## Computed density, effective electron mass and lattice parameter a of selected crystals of space group P-43m

The density, effective electron mass and lattice parameter a of 7 crystals of space group P-43m were computed with the unnamed plane-wave code, using LDA, and are shown in the following table. Mind that the mean atomic mass is not calculated here. It is fixed by the chemical formula.

<table>
<tr><th>crystal</th><th>density (g/cm³)</th><th>electron mass (mₑ)</th><th>a (Å)</th><th>mean atomic mass (u)</th></tr>
<tr><td>SiSn3C4</td><td>6.40</td><td>0.5</td><td>4.822</td><td>54.0</td></tr>
<tr><td>Ti3SnC4</td><td>4.86</td><td>0.9</td><td>4.735</td><td>38.8</td></tr>
<tr><td>Si3SnC4</td><td>4.60</td><td>0.6</td><td>4.492</td><td>31.4</td></tr>
<tr><td>AlIn3P4</td><td>4.39</td><td>0.1</td><td>5.723</td><td>61.9</td></tr>
<tr><td>Ti3SiC4</td><td>3.81</td><td>0.8</td><td>4.574</td><td>27.5</td></tr>
<tr><td>AlGa3P4</td><td>3.79</td><td>0.3</td><td>5.403</td><td>45.0</td></tr>
<tr><td>AlB3P4</td><td>2.84</td><td>0.3</td><td>4.751</td><td>22.9</td></tr>
</table>

Of the crystals in the table, Ti3SnC4 has the largest effective electron mass (0.9 mₑ) and AlIn3P4 the smallest (0.1 mₑ). Crystals with a larger lattice parameter a mostly have a smaller effective electron mass. The tendency does not hold for Ti3SnC4 and Si3SnC4. With 4.735 Å against 4.492 Å, Ti3SnC4 has the larger lattice parameter a, but with 0.9 mₑ against 0.6 mₑ, its effective electron mass is larger. Ti3SnC4 and AlB3P4 have nearly the same lattice parameter a (4.735 Å and 4.751 Å) but clearly different effective electron mass (0.9 mₑ and 0.3 mₑ).